Values of formation energy and net spin moment per atom for crystals of space group P1

This table gives calculated formation energy and net spin moment per atom for 13 crystals of space group P1. The calculations used PBEsol and were run in VASP. The chemical formula fixes the mean atomic mass, so this quantity requires no calculation.

```
crystal,formation energy (eV/atom),mean atomic mass (u),net moment per atom (μB)
GaFe2AgTe4,0.10,99.96,0.81
Co3Cu2Ag2Rh,0.27,77.82,0.70
HfMn3Fe3Si5Ge,-0.54,55.68,0.65
CoCuAgRh,0.24,83.31,0.60
FeGe2Te2Se,0.04,89.21,0.56
MgHf2CdFe4Re4,-0.06,121.83,0.38
KCrSbAsS7,-0.37,46.56,0.27
HfV3Se8,-0.66,80.26,0.25
HfTiV2O8,-2.88,38.02,0.17
Ti2NbVO8,-2.86,30.63,0.16
MnReSb8,0.14,121.52,0.16
Hf2TiNbO8,-3.27,52.15,0.08
Al4Co2CuPt,-0.57,60.55,0.05
```

Of the crystals listed, GaFe2AgTe4 has the largest net spin moment per atom, at 0.81 μB, and Al4Co2CuPt has the smallest, at 0.05 μB. Across the table, the net spin moment per atom is usually larger where the formation energy is higher. Against this tendency, the net spin moment per atom of MnReSb8 is smaller than that of HfMn3Fe3Si5Ge, 0.16 μB as opposed to 0.65 μB, even though MnReSb8 has the higher formation energy of the two (0.14 eV/atom as opposed to -0.54 eV/atom).